Defect formation energy, outward shift of the neighbours and density of states near the Fermi level for a set of point defects in crystals that contain titanium

For 15 point defects in crystals that contain titanium, the defect formation energy, outward shift of the neighbours and density of states near the Fermi level were calculated with PBEsol, using VASP 6.6.1, and are collected in the table that follows.

\begin{tabular}{lrrrrr}
\hline
crystal & crystal structure & defect & defect formation energy (eV) & mean outward shift of neighbours (Å) & DOS within 0.4 eV of the Fermi level (states/eV per atom) \\
\hline
Ba2TiNbO6 & P4/mmm & O vacancy (next to 2 Nb), cell of 29 atoms & 6.58 & 0.039 & 0.32 \\
Li3Ti8O16 & P-4m2 & O vacancy (site 4 of 4), cell of 26 atoms & 6.12 & 0.066 & 0.37 \\
TiNbRu2O8 & Cmm2 & Ru vacancy (site 1 of 2), cell of 23 atoms & 3.55 & 0.138 & 0.43 \\
TiIrO4 & P-42\_1m & O vacancy (next to 1 Ir and 2 Ti), cell of 23 atoms & 3.51 & 0.205 & 0.37 \\
TiRu & CsCl type & Ti-on-Ru antisite, cell of 32 atoms & 3.31 & 0.027 & 0.48 \\
Ti4CN3 & R-3m & N vacancy (site 1 of 2), cell of 31 atoms & 2.87 & 0.060 & 0.36 \\
TiNbAl6 & Cmmm & Al-on-Ti antisite, cell of 32 atoms & 2.54 & 0.036 & 0.32 \\
TiTa2NbAl12 & Pmmm & Al-on-Ta antisite, cell of 32 atoms & 2.18 & 0.024 & 0.30 \\
Ti2TaNbSi8 & Cm & Si vacancy (site 3 of 6), cell of 23 atoms & 0.67 & -0.018 & 0.31 \\
Ti5Re24 & I-43m & Re-on-Ti antisite (next to 12 Re and 4 Ti), cell of 29 atoms & 0.46 & -0.012 & 0.87 \\
TiNbMoSi6 & P2 & Mo-on-Ti antisite, cell of 36 atoms & 0.45 & 0.001 & 0.33 \\
ZrHf2TiN4 & R3m & Ti-on-Hf antisite (site 2 of 2), cell of 32 atoms & 0.21 & -0.020 & 0.35 \\
TiAl8Cu2Rh & P422 & Al vacancy, cell of 23 atoms & 0.12 & -0.383 & 0.47 \\
HfTi3N4 & Pm-3m & Ti-on-Hf antisite, cell of 32 atoms & -0.16 & -0.033 & 0.40 \\
Ti4AlCdC2 & P-6m2 & Al-on-Cd antisite, cell of 32 atoms & -0.41 & -0.016 & 0.52 \\
\hline
\end{tabular}

Of the crystals in the table, the O vacancy in Ba2TiNbO6 has the highest defect formation energy, at 6.58 eV, and the Al-on-Cd antisite in Ti4AlCdC2 the lowest, at −0.41 eV. A higher defect formation energy is generally accompanied by a larger outward shift of the neighbours in this table. The tendency does not hold in every case. Compare the O vacancy in Ba2TiNbO6 and the O vacancy in TiIrO4: the former has the higher defect formation energy (6.58 eV against 3.51 eV), but its outward shift of the neighbours is smaller (0.039 Å against 0.205 Å). The 4 crystals that contain oxygen have a mean defect formation energy of 4.94 eV, the others one of 1.11 eV.

All defects considered here are neutral. Their energies are given for atoms exchanged with the pure elements.